Below are 11 point defects in crystals that contain gallium with their change in volume per atom, distance to the site's neighbours and substitution energy. The values come from rev-vdW-DF2 calculations run in VASP.

```
crystal     crystal structure                                                                defect  change in volume (%)  mean distance to neighbours (Å)  substitution energy (eV)
GaIn2SeS3                P3m1                                            Cd-doped, cell of 28 atoms                -0.895                            2.713                    -0.717
GaInSeS                   R3m                                             N-doped, cell of 32 atoms                -2.131                            2.136                     2.737
GaS                  P6_3/mmc                                             P-doped, cell of 32 atoms                -0.503                            2.309                     1.909
GaTe                    P-6m2                                            Br-doped, cell of 32 atoms                -0.011                            2.745                     0.089
Ga2TeSe                P6_3mc  Bi-doped, +0.8% biaxial strain in the (0001) plane, cell of 32 atoms                -0.288                            2.716                     1.303
GaSe                    P-6m2                                             W-doped, cell of 32 atoms                -0.109                            2.445                     3.875
Ga3InS4                  P3m1                                            Br-doped, cell of 32 atoms                 1.186                            2.826                     0.814
Ga3InSe4                 P3m1                                             P-doped, cell of 32 atoms                -2.035                            2.358                     1.178
Ga2SeS                    R3m                                            Sb-doped, cell of 28 atoms                 1.839                            2.619                     1.970
GaGe2SbTe5               P3m1                                            Pb-doped, cell of 36 atoms                 0.397                            3.176                    -0.257
GaInSe2                  P3m1                                            Br-doped, cell of 32 atoms                 0.362                            2.824                     0.319
```

- The change in volume per atom ranges from -2.131 % for N-doped GaInSeS to 1.839 % for Sb-doped Ga2SeS.
- Where the distance to the site's neighbours is larger, the change in volume per atom is mostly larger too.
- Not every crystal fits. Br-doped GaTe has the larger distance to the site's neighbours (2.745 Å, against 2.619 Å for Sb-doped Ga2SeS) but the smaller change in volume per atom (-0.011 %, against 1.839 %).

Each defect is neutral, and its energy assumes that atoms are exchanged with the pure elements.